## On the maximum gap near the Fermi level and substitution energy of point defects in crystals that contain indium

For 11 point defects in crystals that contain indium, the maximum gap near the Fermi level and substitution energy were calculated in VASP with PBEsol, and the table collects the results.

```
crystal       crystal structure                             defect  max. gap near the Fermi level (eV)  substitution energy (eV)
ScGa2InO6                 P-3m1         Pb-doped, cell of 30 atoms                               0.978                      3.81
Sc3InN4                  P4/mmm         Pb-doped, cell of 32 atoms                               0.273                      2.24
AlGa4InAs2P4                 Cm         Si-doped, cell of 36 atoms                               1.147                      1.72
AlGa2In2P5                  R3m         Pb-doped, cell of 30 atoms                               0.669                      1.71
AlGa2In3P6                   C2         Hg-doped, cell of 36 atoms                               1.048                      1.37
In2Bi2Sb2Te9                  –  Cd-doped, sheet, cell of 30 atoms                               0.345                      0.39
Ga2InAsP2                  Imm2         Se-doped, cell of 30 atoms                               0.607                      0.27
InCu7O4                    C2/m          F-doped, cell of 36 atoms                               0.314                     -0.41
Ga2InN3                    P3m1         Mg-doped, cell of 24 atoms                               0.861                     -0.59
Sc2GaIn2N5                  R3m          O-doped, cell of 40 atoms                               0.973                     -2.57
Sc3In2N5                   C2/m         Zr-doped, cell of 30 atoms                               0.991                     -4.14
```

In this set, the maximum gap near the Fermi level did not follow the substitution energy in any recognisable pattern. The mean substitution energy was -1.26 eV for the 4 crystals that contain nitrogen, against 1.27 eV for the rest. The substitution energy of Si-doped AlGa4InAs2P4 (1.72 eV) was close to that of Pb-doped AlGa2In2P5 (1.71 eV), yet their maximum gap near the Fermi level differed clearly, 1.147 eV against 0.669 eV. At the top of the range in substitution energy stood Pb-doped ScGa2InO6 with 3.81 eV, and at the bottom Zr-doped Sc3In2N5 with -4.14 eV. The defects were neutral, and their energies were for atoms exchanged with the pure elements.